This table contains 9 sheets that contain sulfur. Their density of states near the Fermi level and mean nearest-neighbour distance were not taken from experiment but calculated with PBE+D3(BJ) in GPAW.

| crystal | form | DOS within 0.2 eV of the Fermi level (states/eV per atom) | mean nearest-neighbour distance (Å) |
|---|---|---|---|
| GaAuS2 | 2 layers | 0.238 | 2.364 |
| ZnSiCS | 3 layers | 0.228 | 1.956 |
| MoSnS4 | single layer | 0.358 | 2.453 |
| ScNbSe2S2 | 2 layers | 0.180 | 2.518 |
| Cr2SeS2 | parallel, S over S | 0.675 | 2.248 |
| ZrTaS4 | single layer | 0.357 | 2.488 |
| NbSeS | parallel, Se over S | 0.901 | 2.508 |
| ReMoTe2S2 | 2 layers | 0.429 | 2.492 |
| HfTeS | turned 180°, Te over Hf | 0.220 | 2.653 |

The highest density of states near the Fermi level in the table is found for NbSeS (0.901 states/eV per atom), the lowest for ScNbSe2S2 (0.180 states/eV per atom). The mean nearest-neighbour distance and the density of states near the Fermi level appear to be unrelated for the crystals listed here. A similar mean nearest-neighbour distance does not imply a similar density of states near the Fermi level, as seen for ScNbSe2S2 (2.518 Å, 0.180 states/eV per atom) and NbSeS (2.508 Å, 0.901 states/eV per atom).